### Calculated transverse speed of sound, longitudinal speed of sound and volume per atom of crystals of space group C2/m that contain oxygen

In the table that follows, each of 10 crystals of space group C2/m that contain oxygen is listed with its transverse speed of sound, longitudinal speed of sound and volume per atom, as calculated in the unnamed code with HSE06.

| crystal | transverse speed of sound (km/s) | longitudinal speed of sound (km/s) | volume per atom (Å³) |
|---|---|---|---|
| Ca2MgHg3O6 | 1.8 | 4.01 | 16.021 |
| CaMg2Hg3O6 | 1.9 | 4.13 | 14.654 |
| LaGa2Ag3O6 | 2.4 | 5.06 | 14.035 |
| MgTa2O6 | 2.5 | 5.03 | 12.389 |
| ScIn2Cu3O6 | 2.7 | 5.83 | 13.444 |
| Sc2InCu3O6 | 2.9 | 6.26 | 13.124 |
| MgSb2O6 | 3.0 | 5.72 | 12.329 |
| MgAs2O6 | 3.1 | 5.09 | 12.563 |
| MgNb2O6 | 3.2 | 6.24 | 12.361 |
| NbO2 | 3.5 | 7.22 | 13.410 |

The volume per atom and the transverse speed of sound tend to move in opposite directions: where the volume per atom is larger, the transverse speed of sound is usually lower. A case that runs against it is NbO2, whose volume per atom of 13.410 Å³ exceeds the 12.389 Å³ of MgTa2O6, while its transverse speed of sound of 3.5 km/s is higher than the value for MgTa2O6, 2.5 km/s.